The table lists 6 crystals of space group Pm-3m with their degree of spin polarisation near the Fermi level and Drude plasma energy. Every value comes from my PBEsol calculations in VASP 6.6.1.

```
crystal  degree of spin polarisation (%)  Drude plasma energy (eV)
CdCo3N                             48.14                     3.585
Mn3InC                             35.88                     3.302
Mn3ZnN                             16.20                     4.083
MgCo3C                             52.26                     2.853
GaFe3N                             13.20                     3.751
Mn3ZnC                             24.75                     3.135
```

The spread in degree of spin polarisation near the Fermi level is set by MgCo3C, at 52.26 %, and GaFe3N, at 13.20 %. As far as I can see, degree of spin polarisation near the Fermi level tends to drop as Drude plasma energy rises in this set. CdCo3N and Mn3ZnC don't fit the trend. Although CdCo3N has the higher Drude plasma energy (3.585 eV versus 3.135 eV), its degree of spin polarisation near the Fermi level is higher: 48.14 % against 24.75 %.